## Table of minimum optical phonon frequency, bulk modulus and density for crystals of four elements

For 15 crystals of four elements, we calculated the minimum optical phonon frequency, bulk modulus and density with MACE-MPA-0 in MACE, and the results are gathered in the table below.

```
crystal              min. optical phonon at Γ (cm⁻¹)  bulk modulus (GPa)  density (g/cm³)
HfNbW2C4 (Pmm2)                                  109                 334             12.8
TiZn2SiO6 (R3)                                   107                 205              5.2
Zr2Hf3CN4 (Immm)                                 103                 278             10.9
Mn3Al2Co3N2 (Pmmm)                               103                 185              6.6
La2YAlO6 (Amm2)                                   88                 130              5.6
TiTa2Co8W (P3m1)                                  71                 212             11.8
Ga5AsP2N2 (Cm)                                    68                  68              4.9
Al7Co2Ni2Cu4 (P3m1)                               65                 121              5.3
TiZnCu2S4 (Pmn2_1)                                56                  69              3.9
Hf2Nb3C2N3 (Imm2)                                 52                 290             10.2
LiZrNbCu (Pmm2)                                   38                  87              6.3
TaNbCu2O6 (R-3)                                  -41                 199              7.2
Hf2SiGeO8 (Pmmm)                                 -77                 206              7.4
PdIr3SiGe (Pmma)                                 -91                 241             15.0
NiPdRu2Si2 (P-6m2)                              -138                 256              9.1
```

Among these crystals, HfNbW2C4 has the highest bulk modulus, at 334 GPa, and Ga5AsP2N2 the lowest bulk modulus, at 68 GPa. Crystals with a higher bulk modulus mostly have a higher density as well, although this is a tendency rather than a strict rule.

Compare TiZn2SiO6 with LiZrNbCu. Although the bulk modulus of TiZn2SiO6 (205 GPa) is higher than that of LiZrNbCu (87 GPa), the density of TiZn2SiO6 (5.2 g/cm³) is lower than that of LiZrNbCu (6.3 g/cm³). The mean bulk modulus is 301 GPa among the 3 crystals that contain carbon and 165 GPa among the rest. Some of the phonon frequencies in the table are listed as negative numbers. By convention, these are imaginary frequencies, and their presence means the structure is not stable as it stands.